**Crystals that contain molybdenum: density and volume per atom**

The table lists the density and volume per atom of 12 crystals that contain molybdenum, calculated with PBE in VASP 6.6.1. The mean atomic mass is not a calculated result. It follows directly from the formula.

| crystal | structure | density (g/cm³) | volume per atom (Å³) | mean atomic mass (u) |
|---|---|---|---|---|
| TaAuMo | P4/mmm | 11.5 | 22.76 | 158 |
| MoBr3 | Cu3Au type | 6.3 | 22.23 | 84 |
| Mo3Si4 | P4/mmm | 5.0 | 18.92 | 57 |
| CdMo2 | R-3m | 9.2 | 18.39 | 101 |
| MoSi7 | P-6m2 | 3.8 | 16.07 | 37 |
| MoP | P4/mmm | 6.7 | 15.73 | 63 |
| W2MoC4 | Cmmm | 9.1 | 13.28 | 73 |
| Mo3H | P-3m1 | 9.6 | 12.50 | 72 |
| Mo2C3 | Pm-3m | 6.1 | 12.38 | 46 |
| LiMo3O4 | P-43m | 6.4 | 11.61 | 45 |
| MoH3 | P1 | 6.0 | 6.87 | 25 |
| MoH3 | Im-3m | 6.6 | 6.22 | 25 |

Crystals with a higher mean atomic mass mostly have a larger volume per atom as well. W2MoC4 and Mo3Si4 go against this tendency. W2MoC4 has the higher mean atomic mass (73 u against 57 u), yet its volume per atom is smaller: 13.28 Å³ against 18.92 Å³. The 3 crystals that contain hydrogen have a mean volume per atom of 8.53 Å³, the others a mean of 16.82 Å³.